We calculated the volume per atom, density and formation energy of 10 crystals of space group P4/mmm with PBE, using VASP. The results are given in the table. The column for mean atomic mass is derived from the formula alone.

| crystal | volume per atom (Å³) | density (g/cm³) | mean atomic mass (u) | formation energy (eV/atom) |
|---|---|---|---|---|
| SnSb | 29.71 | 6.721 | 120.2 | 0.0190 |
| La2ZnPt | 25.66 | 8.708 | 134.6 | -0.6879 |
| LaPd2Sn | 21.85 | 8.938 | 117.6 | -0.6602 |
| Ba2LaTaO6 | 17.01 | 6.739 | 69.1 | -2.8533 |
| TaInSn2O6 | 14.06 | 7.429 | 62.9 | -1.6827 |
| ScNbPb2O6 | 13.76 | 7.821 | 64.8 | -2.2766 |
| Ba2TiVO6 | 12.71 | 6.135 | 46.9 | -2.9018 |
| BaCaRu2O6 | 12.63 | 6.252 | 47.6 | -1.7245 |
| MnFe2Ni3 | 11.27 | 8.416 | 57.1 | -0.0219 |
| MnNiO2 | 10.00 | 6.047 | 36.4 | -0.9558 |

The volume per atom and the mean atomic mass tend to rise together. The tendency does not hold for Ba2TiVO6 and MnFe2Ni3. Although the volume per atom of Ba2TiVO6 is larger (12.71 Å³ against 11.27 Å³), its mean atomic mass is lower (46.9 u against 57.1 u). The volume per atom ranges from 10.00 Å³ for MnNiO2 to 29.71 Å³ for SnSb. Averaged over the 6 crystals that contain oxygen, the volume per atom is 13.36 Å³. The other crystals average 22.12 Å³.